**Calculated volume per atom, elastic constant C13, Debye temperature and density of crystals of four elements**

Below are the volume per atom, elastic constant C13, Debye temperature and density of 7 crystals of four elements. The values come from PET-OMat-S calculations done in UPET 0.3.1, not from measurement.

| crystal | structure | volume per atom (Å³) | C13 (GPa) | elastic Debye temperature (K) | density (g/cm³) |
|---|---|---|---|---|---|
| CaMgFe4O8 | R3m | 11.79 | 85.00 | 589 | 4.2 |
| BaFe2AsP | I4mm | 19.18 | 51.67 | 332 | 6.1 |
| Li2TaSbO6 | R3 | 10.74 | 97.33 | 609 | 6.4 |
| CrFe4SiB2 | I4/mcm | 9.77 | 130.85 | 636 | 6.9 |
| TaVMoP3 | P3m1 | 14.60 | 139.30 | 529 | 8.0 |
| Al3CuPtRh3 | P4mm | 13.60 | 144.29 | 395 | 9.9 |
| CrFeNiPt | P4mm | 12.62 | 144.25 | 419 | 11.9 |

The highest elastic constant C13 belongs to Al3CuPtRh3, at 144.29 GPa. The lowest belongs to BaFe2AsP, at 51.67 GPa. The density and the elastic constant C13 broadly follow each other in this table: where one is higher, the other is mostly higher. Compare BaFe2AsP and CaMgFe4O8: BaFe2AsP has a higher density, 6.1 g/cm³ against 4.2 g/cm³, and still its elastic constant C13 of 51.67 GPa is lower than the 85.00 GPa of CaMgFe4O8. Whether all of these crystals can be made is not something these calculations answer. Some of them exist only on paper.